Films with (110) faces: electron affinity and band gap

The table lists the electron affinity and band gap of 12 films with (110) faces, calculated with PBEsol in GPAW. All structures were relaxed with PBE before these calculations.

| crystal | crystal structure | film | electron affinity (eV) | band gap (eV) |
|---|---|---|---|---|
| BP(110) | zinc blende | 20.9 Å | 5.208 | 0.28 |
| CdO(110) | zinc blende | 9.1 Å | 5.165 | 0.56 |
| BN(110) | – | 9 Å, B at the surface | 4.489 | 2.21 |
| InCuTe2(110) | I-42d | 6.7 Å | 4.394 | 0.50 |
| GaP(110) | – | 12 Å, P at the surface | 4.230 | 1.13 |
| InP(110) | – | 8 Å, P at the surface | 4.087 | 1.16 |
| ZnBeO2(110) | I-42d | 6.1 Å | 3.736 | 2.58 |
| In2SbP(110) | – | 8 Å, Sb at the surface | 3.727 | 0.60 |
| BaTe(110) | rock salt | 12.5 Å | 2.691 | 1.20 |
| MgO(110) | rock salt | 22.5 Å | 2.638 | 2.11 |
| Ba2S3(110) | I4_1md | 8.6 Å | 2.080 | 2.10 |
| KCl(110) | CsCl type | 8.1 Å | 1.416 | 4.13 |

Of the crystals listed, KCl(110) has the largest band gap (4.13 eV) and BP(110) the smallest band gap (0.28 eV). The electron affinity is mostly smaller where the band gap is larger, though not in every case. BN(110) and In2SbP(110) run against this tendency: BN(110) has the larger band gap (2.21 eV against 0.60 eV), yet its electron affinity is larger (4.489 eV against 3.727 eV). Likewise, ZnBeO2(110) has a larger band gap than Ba2S3(110) (2.58 eV and 2.10 eV, respectively), while the electron affinity of ZnBeO2(110) (3.736 eV) is larger than that of Ba2S3(110) (2.080 eV). Averaged over the 4 crystals that contain phosphorus, the band gap is 0.79 eV, against 1.92 eV for the rest.